**Calculated band gap and density of crystals that contain magnesium**

The table lists the calculated band gap and density of 14 crystals that contain magnesium, obtained with PBEsol in VASP 6.6.1. The mean atomic mass is not computed but derived from the chemical formula.

<table>
<tr><th>crystal</th><th>band gap (eV)</th><th>density (g/cm³)</th><th>mean atomic mass (u)</th></tr>
<tr><td>MgZn3CdS5 (R3m)</td><td>1.6</td><td>3.91</td><td>49.3</td></tr>
<tr><td>MgZn7Cd2Te10 (Pm)</td><td>1.0</td><td>5.55</td><td>99.1</td></tr>
<tr><td>MgZnCdO3 (Cmc2_1)</td><td>0.9</td><td>5.29</td><td>41.7</td></tr>
<tr><td>Mg3SeS2 (R3)</td><td>3.0</td><td>2.53</td><td>36.0</td></tr>
<tr><td>MgSnO2 (Pmc2_1)</td><td>1.1</td><td>4.30</td><td>43.8</td></tr>
<tr><td>MgAlSbTe (R3m)</td><td>1.4</td><td>3.99</td><td>75.2</td></tr>
<tr><td>Mg5ZnTe6 (P-31m)</td><td>0.0</td><td>5.21</td><td>79.4</td></tr>
<tr><td>Mg2CdSnS4 (P4/mmm)</td><td>0.0</td><td>4.26</td><td>51.0</td></tr>
<tr><td>Mg2ScTa (Pmm2)</td><td>0.0</td><td>5.66</td><td>68.6</td></tr>
<tr><td>Mg2MoIN2 (P-6m2)</td><td>0.0</td><td>5.41</td><td>49.9</td></tr>
<tr><td>MgZnCdTeSe2 (Cmc2_1)</td><td>1.1</td><td>4.93</td><td>81.3</td></tr>
<tr><td>MgPbSe2 (P4/mmm)</td><td>0.0</td><td>6.47</td><td>97.4</td></tr>
<tr><td>Y2Mg3Cd5 (Amm2)</td><td>0.0</td><td>5.70</td><td>81.3</td></tr>
<tr><td>Mg2Ge2N3Cl3 (R3)</td><td>1.8</td><td>3.77</td><td>34.2</td></tr>
</table>

Crystals with a larger band gap tend to have a lower density. MgZn7Cd2Te10 runs against this tendency: its band gap is larger than that of Mg2CdSnS4 (1.0 eV vs. 0.0 eV), but its density is higher (5.55 g/cm³ vs. 4.26 g/cm³). The density is highest for MgPbSe2 (6.47 g/cm³) and lowest for Mg3SeS2 (2.53 g/cm³).